**Films that contain copper: ionisation energy, electron affinity and band gap**

The table below lists the ionisation energy, electron affinity and band gap of 8 films that contain copper, all calculated with PBEsol in SIESTA. The crystal structures used here had been relaxed beforehand with r2SCAN.

```
crystal	crystal structure	film	ionisation energy (eV)	electron affinity (eV)	band gap (eV)
CuSbS2(100)	Pnma	15.0 Å	5.05	4.823	0.22
Cu2GeS3(010)	Imm2	5.5 Å	4.99	4.839	0.15
Cu2GeSe3(100)	Imm2	4.0 Å	4.88	4.074	0.81
Cu2O(111)	Pn-3m	7.2 Å	4.84	4.237	0.60
Cu2SiTe3(100)	Imm2	4.2 Å	4.66	3.790	0.87
Cu2S(001)	P4_32_12	10.4 Å	4.65	3.503	1.14
LuZnCuAs2(11-20)	P3m1	6.0 Å	4.16	3.853	0.31
CaCuP(11-20)	P6_3/mmc	4.0 Å	3.64	2.440	1.20
```

On the whole, the electron affinity rises along with the ionisation energy: where the ionisation energy is higher, the electron affinity is usually larger too. You can see an exception in CuSbS2(100) and Cu2GeS3(010): CuSbS2(100) has the higher ionisation energy of the two, 5.05 eV compared with 4.99 eV, and still its electron affinity (4.823 eV) is smaller than that of Cu2GeS3(010) (4.839 eV). If we split the table into the 3 crystals that contain sulfur and the remaining ones, the mean ionisation energy is 4.90 eV for the first group and 4.44 eV for the second.